For 6 sheets that contain boron, the table gives the mean nearest-neighbour distance and in-plane Young's modulus as calculated with PET-OMAD-S+D3(BJ) in UPET.

| crystal | mean nearest-neighbour distance (Å) | in-plane Young's modulus (N/m) |
|---|---|---|
| AlB3P4 | 1.91 | 98.90 |
| BN | 1.44 | 261.78 |
| BP | 1.84 | 130.75 |
| Al3BP4 | 2.05 | 66.82 |
| AlBP2 | 1.96 | 79.79 |
| BAs | 1.94 | 112.40 |

The highest in-plane Young's modulus in the table belongs to BN, the lowest in-plane Young's modulus to Al3BP4. In most cases, where the mean nearest-neighbour distance is larger, the in-plane Young's modulus is lower.

Compare BAs and AlB3P4: the first has the larger mean nearest-neighbour distance, 1.94 Å against 1.91 Å, but its in-plane Young's modulus is higher, 112.40 N/m against 98.90 N/m. Averaged over the 3 crystals that contain aluminium, the in-plane Young's modulus is 81.84 N/m. Over the remaining crystals it is 168.31 N/m.